# Calculated maximum gap near the Fermi level, change in volume per atom and distance to the site's neighbours of point defects in crystals that contain carbon

This table contains calculated maximum gap near the Fermi level, change in volume per atom and distance to the site's neighbours for 6 point defects in crystals that contain carbon. Method: GFN1-xTB. Code: tblite.

```
crystal  crystal structure                                                                defect  max. gap near the Fermi level (eV)  change in volume (%)  mean distance to neighbours (Å)
C                 P6_3/mmc                                             P-doped, cell of 48 atoms                                 5.3                 3.602                             1.73
SiC               wurtzite  B-doped, −0.75% biaxial strain in the (0001) plane, cell of 36 atoms                                 2.3                -0.987                             1.74
GeC                   P3m1                                             N-doped, cell of 30 atoms                                 2.0                 1.728                             2.09
Si4SnC5                R3m                                            In-doped, cell of 40 atoms                                 1.8                 0.477                             2.17
Si5SnC6                 R3                                                                 5% Sb                                 1.3                 1.399                             2.24
Si7SnC8                R3m                                                               12.5% B                                 0.4                 2.404                             2.05
```

A larger maximum gap near the Fermi level mostly goes with a smaller distance to the site's neighbours in these crystals. The trend does not hold for In-doped Si4SnC5 relative to Si7SnC8 with 12.5% B: maximum gap near the Fermi level 1.8 eV against 0.4 eV, distance to the site's neighbours 2.17 Å against 2.05 Å. The crystal with the larger maximum gap near the Fermi level thus has the larger distance to the site's neighbours. No crystal in the table exceeds Si5SnC6 with 5% Sb in distance to the site's neighbours (2.24 Å), and none falls below P-doped C (1.73 Å). For the 3 members that contain tin, the mean distance to the site's neighbours is 2.15 Å. For all other members it is 1.85 Å.